For 12 crystals of space group P2, we calculated the band gap and density using r2SCAN as implemented in VASP 6.6.1, and the results are collected here.

| crystal | band gap (eV) | density (g/cm³) |
|---|---|---|
| YScTa2O8 | 4.673 | 7.054 |
| HfTi3O8 | 3.156 | 5.810 |
| Hf2N2O | 2.464 | 10.757 |
| ZnCd5SeS5 | 1.531 | 4.820 |
| Ti3WSi5Ge3 | 0.000 | 6.567 |
| Ti2Al5Pt | 0.000 | 5.654 |
| TiTaMoSi6 | 0.000 | 6.542 |
| HfTiTa2Si8 | 0.000 | 7.652 |
| ZrTiTa4Si12 | 0.000 | 7.544 |
| ZrMoSi4 | 0.000 | 5.583 |
| HfTiTaNbN4 | 0.000 | 10.819 |
| AlCuMo2S8 | 0.000 | 4.234 |

The density ranges from 4.234 g/cm³ for AlCuMo2S8 to 10.819 g/cm³ for HfTiTaNbN4. The density does not follow the band gap in any obvious way here. For the 4 crystals that contain hafnium, the density averages 8.759 g/cm³. The other crystals average 6.000 g/cm³. Whether each of these crystals can actually be made is not settled by such calculations, and some are known only on paper.